Table of lattice parameters a, calculated with PBE in VASP 6.6.1, covering 7 crystals of the CsCl type that contain ruthenium. The mean atomic mass is not a calculated result but follows from the formula.

```
crystal	a (Å)	mean atomic mass (u)
ZrRu	3.270	96.15
RuBi	3.404	155.02
RuSi	2.936	64.58
LiRu	2.899	54.00
AuRu	3.167	149.02
HfRu	3.244	139.78
AlRu	3.003	64.03
```

On the whole, crystals with a higher mean atomic mass also have a larger lattice parameter a, though not without exception. Against the trend, AuRu has a lattice parameter a of 3.167 Å, smaller than the 3.270 Å of ZrRu, even though its mean atomic mass of 149.02 u is higher than the 96.15 u of ZrRu. Range of lattice parameter a: from 2.899 Å for LiRu up to 3.404 Å for RuBi.